The table lists the work function and mean nearest-neighbour distance of 11 films that contain magnesium, calculated with PBEsol in GPAW.

<table>
<tr><th>crystal</th><th>crystal structure</th><th>film</th><th>work function (eV)</th><th>mean nearest-neighbour distance (Å)</th></tr>
<tr><td>BaMgGe(100)</td><td>P4/nmm</td><td>11.6 Å</td><td>2.993</td><td>2.9591</td></tr>
<tr><td>MgAl2Cu(001)</td><td>Cmcm</td><td>10.6 Å</td><td>4.208</td><td>2.5253</td></tr>
<tr><td>MgSc(110)</td><td>CsCl type</td><td>5.0 Å</td><td>3.514</td><td>3.0143</td></tr>
<tr><td>MgCu2O3(010)</td><td>Pmmn</td><td>18.7 Å</td><td>5.565</td><td>1.9519</td></tr>
<tr><td>MgTl2(0001)</td><td>–</td><td>7 Å, Tl at the surface</td><td>3.728</td><td>2.9604</td></tr>
<tr><td>MgCoF4(010)</td><td>Cmmm</td><td>13.2 Å</td><td>5.295</td><td>1.9776</td></tr>
<tr><td>Ca6Mg4N5(11-20)</td><td>–</td><td>9 Å, Mg at the surface</td><td>3.264</td><td>2.1469</td></tr>
<tr><td>MgCdAg(001)</td><td>–</td><td>10 Å, Cd at the surface</td><td>3.896</td><td>2.8313</td></tr>
<tr><td>MgFeF4(010)</td><td>Cmmm</td><td>10.3 Å</td><td>4.475</td><td>1.9744</td></tr>
<tr><td>MgZnAg(001)</td><td>–</td><td>10 Å, Zn at the surface</td><td>3.875</td><td>2.7052</td></tr>
<tr><td>MgPb(100)</td><td>Pmma</td><td>13.3 Å</td><td>3.835</td><td>3.1713</td></tr>
</table>

No crystal in the table has a work function above that of MgCu2O3(010), which is 5.565 eV, and none has one below that of BaMgGe(100), which is 2.993 eV. Crystals with a larger mean nearest-neighbour distance tend to have a smaller work function, though not without exception. The trend does not hold for MgCdAg(001) and Ca6Mg4N5(11-20). Although MgCdAg(001) has the larger mean nearest-neighbour distance, 2.8313 Å compared with 2.1469 Å, its work function of 3.896 eV is larger than that of Ca6Mg4N5(11-20), 3.264 eV.